## Calculated mean nearest-neighbour distance, bulk modulus and longitudinal speed of sound of crystals of space group Ima2

This data set lists the mean nearest-neighbour distance, bulk modulus and longitudinal speed of sound of 6 crystals of space group Ima2. All values were calculated with SevenNet-l3i5 in SevenNet.

```
crystal   mean nearest-neighbour distance (Å)  bulk modulus (GPa)  longitudinal speed of sound (km/s)
FeSnPb                                 2.8053                  86                                 3.3
SrZnPt                                 2.7674                  62                                 3.1
HfTaSi                                 2.6624                 166                                 4.5
LiGaSe2                                2.4188                  33                                 3.5
In2Pb2O5                               2.1904                  66                                 3.6
CoNiB                                  2.1192                 258                                 6.9
```

CoNiB has the highest bulk modulus of all entries, at 258 GPa. At the other end is LiGaSe2, with 33 GPa. As a rule, though not without exception, a higher bulk modulus is accompanied by a higher longitudinal speed of sound in this set. FeSnPb and LiGaSe2 go against this tendency. The bulk modulus of FeSnPb is higher (86 GPa compared with 33 GPa), but its longitudinal speed of sound, at 3.3 km/s, is lower than the 3.5 km/s of LiGaSe2.